Bulk modulus and formation energy across crystals of space group Pm

Here we give calculated bulk modulus and formation energy for 10 crystals of space group Pm. All values come from PET-OMat-S runs in UPET 0.3.1.

```
crystal         bulk modulus (GPa)  formation energy (eV/atom)
Zr3TiAl3Si                  108.23                       −0.45
Ti4Ni4Si3Ge                 163.54                       −0.78
Ru3W3P2                     236.48                       −0.07
Co6NiCu                     180.70                        0.06
Cd3HgSe2S2                   47.63                       −0.50
Ni2Pt6Si3Ge                 173.07                       −0.52
Zn2Cd2Hg2Se3S3               50.04                       −0.49
Nb3Ru3Si2GeSn               157.09                       −0.26
Ti3PtSi4                    139.23                       −0.59
Co2PtRuSi4                  187.81                       −0.58
```

Comparing formation energy with bulk modulus across the table reveals no clear pattern. In this set, the bulk modulus is highest for Ru3W3P2 (236.48 GPa) and lowest for Cd3HgSe2S2 (47.63 GPa).